Calculated ionisation energy, band gap and electron affinity for films with (11-20) faces

For this comparison I took 9 films with (11-20) faces and calculated their ionisation energy, band gap and electron affinity with PBEsol, using GPAW.

```
crystal,crystal structure,film,ionisation energy (eV),band gap (eV),electron affinity (eV)
ZnCdSe2(11-20),P3m1,4.1 Å,6.0,2.4,3.59
Al2CO(11-20),P-6m2,3.5 Å,5.5,2.2,3.37
ScAl2B3N6(11-20),–,"9 Å, Sc at the surface",3.4,2.1,1.30
AlBN2(11-20),–,"7 Å, Al at the surface",4.9,2.0,2.88
CaSb2O6(11-20),P-31m,5.3 Å,7.3,1.9,5.43
ZnHgTeSe(11-20),P3m1,6.5 Å,5.5,1.4,4.12
TiSiC2(11-20),R3m,7.9 Å,4.3,0.7,3.63
Hg3Te2Se(11-20),P3m1,9.0 Å,5.0,0.6,4.42
Ga2AsN(11-20),P3m1,5.4 Å,5.1,0.6,4.50
```

The band gap and the electron affinity largely move against each other: the larger the one, the smaller the other, as a rule. The rule does not hold for ZnCdSe2(11-20) compared with ScAl2B3N6(11-20). Its band gap is larger (2.4 eV versus 2.1 eV), but its electron affinity is larger (3.59 eV versus 1.30 eV). The 3 crystals that contain aluminium average 2.1 eV in band gap. The remaining ones average 1.3 eV.